Calculated with SevenNet-0 in SevenNet 0.13.0, the shear modulus and volume per atom of 14 crystals that contain nitrogen are collected in the table below.

| crystal | shear modulus (GPa) | volume per atom (Å³) |
|---|---|---|
| ZrTaVN3 (P-6) | 58 | 11.43 |
| Y3InP3N (P4/mmm) | 42 | 21.26 |
| WMo3N4 (P-6m2) | 107 | 10.25 |
| TaNb5C3N3 (P31m) | 97 | 11.23 |
| Zr2Nb3N5 (C2/m) | 80 | 11.58 |
| Al3P2N (P3m1) | 37 | 17.03 |
| TiTaNbN3 (Amm2) | 146 | 10.72 |
| TiMoN (R3m) | 116 | 11.72 |
| Al3GaIn2N6 (Cm) | 84 | 12.46 |
| Sr2TiN2Cl2 (I4/mmm) | 34 | 18.47 |
| ZrTiVN3 (P-3m1) | 79 | 10.25 |
| ZrMoN2 (P4/nmm) | 47 | 11.19 |
| ZnIn4GeN6 (Cm) | 54 | 14.61 |
| HfCdN2 (P3m1) | 48 | 13.81 |

Volume per atom and shear modulus tend to move in opposite directions here, with some exceptions. Against the tendency, TiMoN shows a larger volume per atom than ZrTiVN3 (11.72 Å³ vs. 10.25 Å³), while its shear modulus is higher (116 GPa vs. 79 GPa). At the top of the shear modulus range sits TiTaNbN3 with 146 GPa. At the bottom is Sr2TiN2Cl2 with 34 GPa.